**The maximum zone-centre phonon frequency without LO shift and mean nearest-neighbour distance of crystals that contain calcium**

The table lists the maximum zone-centre phonon frequency without LO shift and mean nearest-neighbour distance of 12 crystals that contain calcium, all calculated with PET-OMat-S in UPET 0.3.1.

| crystal | max. phonon at Γ, no LO shift (cm⁻¹) | mean nearest-neighbour distance (Å) |
|---|---|---|
| Ca4Mn2In2O11 (P4/mmm) | 847 | 2.09 |
| Ca2ScNbO6 (P4/mmm) | 778 | 2.13 |
| Ca2TiNiO6 (P4/mmm) | 726 | 2.04 |
| Ca2PbN2 (I4/mmm) | 489 | 2.32 |
| CaLiGaP2 (I-4m2) | 445 | 2.60 |
| CaSi2 (R-3m) | 410 | 2.65 |
| CaLiGa (P-6m2) | 323 | 2.94 |
| CaMnSeS (R3m) | 237 | 2.73 |
| Sr2CaMgCu4As4 (C2/m) | 233 | 2.64 |
| CaMnPb (P4/nmm) | 182 | 3.02 |
| Ca2ZrMnBi4 (P-4m2) | 179 | 3.11 |
| CaIn2 (cubic Laves) | 171 | 3.28 |

CaIn2 has the largest mean nearest-neighbour distance in the table, 3.28 Å, and Ca2TiNiO6 has the smallest, at 2.04 Å. The maximum zone-centre phonon frequency without LO shift and the mean nearest-neighbour distance tend to move in opposite directions: a higher maximum zone-centre phonon frequency without LO shift usually comes with a smaller mean nearest-neighbour distance. Compare CaLiGa with Sr2CaMgCu4As4: a higher maximum zone-centre phonon frequency without LO shift for CaLiGa (323 cm⁻¹ against 233 cm⁻¹) comes with a larger mean nearest-neighbour distance (2.94 Å against 2.64 Å).